## Films with (11-20) faces that contain chlorine and their minimum direct gap, ionisation energy and surface energy

For 10 films with (11-20) faces that contain chlorine we ran PBE calculations in Quantum ESPRESSO. The table shows the resulting minimum direct gap, ionisation energy and surface energy.

| crystal | crystal structure | film | minimum direct gap (eV) | ionisation energy (eV) | surface energy (J/m²) |
|---|---|---|---|---|---|
| CsMgCl3(11-20) | P6_3/mmc | 11.2 Å | 4.57 | 6.764 | 0.15 |
| K5BrCl4(11-20) | R-3m | 4.6 Å | 4.25 | 5.817 | 0.21 |
| K4NaCl5(11-20) | R-3m | 6.6 Å | 4.07 | 5.710 | 0.26 |
| K2BrCl(11-20) | R-3m | 6.9 Å | 3.77 | 5.490 | 0.24 |
| Tl3ICl2(11-20) | P-6m2 | 9.2 Å | 2.60 | 5.313 | 0.09 |
| GaAgSbCl(11-20) | R3m | 4.4 Å | 2.16 | 5.483 | 0.18 |
| GaCuPCl(11-20) | R3m | 7.7 Å | 1.91 | 5.448 | 0.38 |
| Cs6IClO2(11-20) | P-6m2 | 16.2 Å | 1.25 | 2.378 | 0.06 |
| Mg2PCl(11-20) | P3m1 | 5.9 Å | 1.12 | 4.943 | 0.63 |
| Cd2AsCl(11-20) | P3m1 | 9.0 Å | 0.79 | 5.146 | 0.09 |

CsMgCl3(11-20) comes out on top in ionisation energy, at 6.764 eV, while Cs6IClO2(11-20) sits at the bottom with 2.378 eV. Crystals with a larger minimum direct gap tend to have a higher ionisation energy as well, though not in every case. An example that breaks the pattern: Cs6IClO2(11-20) (minimum direct gap 1.25 eV, ionisation energy 2.378 eV) and Cd2AsCl(11-20) (minimum direct gap 0.79 eV, ionisation energy 5.146 eV). Although the minimum direct gap of Cs6IClO2(11-20) is larger, its ionisation energy is lower.